For 11 crystals that contain nitrogen, the mean nearest-neighbour distance, elastic constant C12 and Debye temperature were calculated with PET-OMat-S in UPET 0.3.1. The results are given in the following table.

| crystal | mean nearest-neighbour distance (Å) | C12 (GPa) | elastic Debye temperature (K) |
|---|---|---|---|
| Li2AgN (P4/mmm) | 1.991 | 7.61 | 334.4 |
| TaMn6PtN2 (P4/mmm) | 2.076 | 76.34 | 418.7 |
| ZrTa2Nb2WN6 (P-6) | 2.088 | 207.88 | 560.1 |
| Cr2W3MoN6 (R3) | 2.119 | 211.55 | 664.6 |
| Mn3PdN (Pm-3m) | 2.131 | 131.08 | 333.5 |
| HfVN2 (P-3m1) | 2.181 | 69.68 | 549.6 |
| AlGa6As4N3 (R3m) | 2.182 | 54.04 | 347.0 |
| TiNb3N4 (R-3m) | 2.189 | 167.03 | 550.2 |
| ZrMoN2 (P312) | 2.231 | 180.20 | 605.2 |
| HfNbN2 (P-3m1) | 2.236 | 183.52 | 549.6 |
| SrZrN2 (R-3m) | 2.377 | 80.57 | 564.0 |

The elastic constant C12 ranges from 7.61 GPa for Li2AgN to 211.55 GPa for Cr2W3MoN6. As a rule, though not without exceptions, the crystals with the higher Debye temperature are also those with the higher elastic constant C12. The tendency is not followed by SrZrN2 and HfNbN2. Here SrZrN2 has the higher Debye temperature, 564.0 K compared with 549.6 K, while its elastic constant C12 of 80.57 GPa is lower than the value of 183.52 GPa for HfNbN2. The comparison of HfVN2 with Mn3PdN also runs counter to the tendency, since HfVN2 has a higher Debye temperature than Mn3PdN, 549.6 K against 333.5 K, but its elastic constant C12 of 69.68 GPa is lower than the 131.08 GPa found for Mn3PdN. A close match in Debye temperature does not imply a close match in elastic constant C12. The Debye temperature of Li2AgN is 334.4 K and that of Mn3PdN is 333.5 K, while the corresponding elastic constants C12 are 7.61 GPa and 131.08 GPa.